For 9 crystals of space group P3m1 that contain selenium, the elastic constant C12 and maximum zone-centre phonon frequency without LO shift were calculated with PET-MAD-S 1.6+D3(BJ) using UPET, and the results are given in the following table.

```
crystal      C12 (GPa)  max. phonon at Γ, no LO shift (cm⁻¹)
ZrSn4Se2S8          40                                359.71
TiSn4Se2S8          39                                368.39
Ga8Te2Se5S          24                                316.38
HfSn4Se2S8          39                                361.75
Mg3Se2S             39                                373.57
Ga3InSe4            26                                297.74
Ga3In5Se6S2         26                                294.36
Ge4SeS7             58                                417.06
GeSnSe3S            52                                341.86
```

The highest maximum zone-centre phonon frequency without LO shift in the table was that of Ge4SeS7 (417.06 cm⁻¹), and the lowest was that of Ga3In5Se6S2 (294.36 cm⁻¹). A higher elastic constant C12 was usually found in the crystals whose maximum zone-centre phonon frequency without LO shift was higher. Compared with GeSnSe3S, TiSn4Se2S8 had a higher maximum zone-centre phonon frequency without LO shift, 368.39 cm⁻¹ against 341.86 cm⁻¹, and yet a lower elastic constant C12, 39 GPa against 52 GPa, contrary to the tendency.